Outward shift of the neighbours and maximum shift of a host atom across point defects in crystals that contain bismuth, as calculated

The outward shift of the neighbours and maximum shift of a host atom shown for these 18 point defects in crystals that contain bismuth are calculated values, obtained with PBEsol in GPAW.

```
crystal      crystal structure                                                                         defect  mean outward shift of neighbours (Å)  max. shift of a host atom (Å)
In2Bi                    P-6m2                             Bi-on-In antisite (14-fold site), cell of 27 atoms                                  0.00                           0.03
Bi3SbTe6                     –                       Bi-on-Te antisite (site 2 of 6), sheet, cell of 20 atoms                                 -0.06                           0.09
LuNiBi            half-Heusler                                                   Bi vacancy, cell of 23 atoms                                  0.11                           0.11
Zr2GaBiTe2               P-4m2                                                   Ga vacancy, cell of 23 atoms                                 -0.03                           0.15
Cs2AgBiF6                Fm-3m                                                   Cs vacancy, cell of 29 atoms                                  0.10                           0.16
PtBi2                   I4/mmm                                                   Pt vacancy, cell of 26 atoms                                  0.03                           0.19
TlBiSe2                   R-3m  Bi-on-Tl antisite, +1.2% biaxial strain in the (0001) plane, cell of 28 atoms                                 -0.18                           0.19
GeBiTe2                   R-3m                                                   Bi vacancy, cell of 27 atoms                                 -0.07                           0.21
Bi3SbSe6                     –                              Se vacancy (site 3 of 6), sheet, cell of 19 atoms                                 -0.12                           0.26
Al3GaBiSb3                Pmm2                                            Sb-on-Ga antisite, cell of 32 atoms                                  0.26                           0.27
MnBi2Te4                     –                                     Bi-on-Mn antisite, sheet, cell of 28 atoms                                  0.22                           0.28
Ge2BiSb3Te8                 Pm                           Sb vacancy (next to 3 Sb and 3 Te), cell of 27 atoms                                 -0.13                           0.30
Na3Bi                 P6_3/mmc                                    Na vacancy (11-fold site), cell of 23 atoms                                 -0.12                           0.33
SnBiSbS4                     –                                            Sb vacancy, sheet, cell of 27 atoms                                  0.17                           0.34
BiSbTe3                      –                                     Te-on-Bi antisite, sheet, cell of 20 atoms                                  0.02                           0.45
Bi2Te3                       –                                            Bi vacancy, sheet, cell of 34 atoms                                 -0.36                           0.69
Ga2BiSe4                P4/nnc                                     Ga vacancy (site 1 of 2), cell of 27 atoms                                  0.19                           1.04
Bi2Sb2Te5Se                  –                    Bi vacancy (next to 2 Se and 4 Te), sheet, cell of 19 atoms                                 -0.30                           1.84
```

Across the table, outward shifts of the neighbours run from -0.36 Å for the Bi vacancy in Bi2Te3 to 0.26 Å for the Sb-on-Ga antisite in Al3GaBiSb3. There is no obvious trend linking outward shift of the neighbours to maximum shift of a host atom among these crystals. Those that contain gallium, 3 in all, reach a mean outward shift of the neighbours of 0.14 Å, while the remaining crystals average -0.05 Å.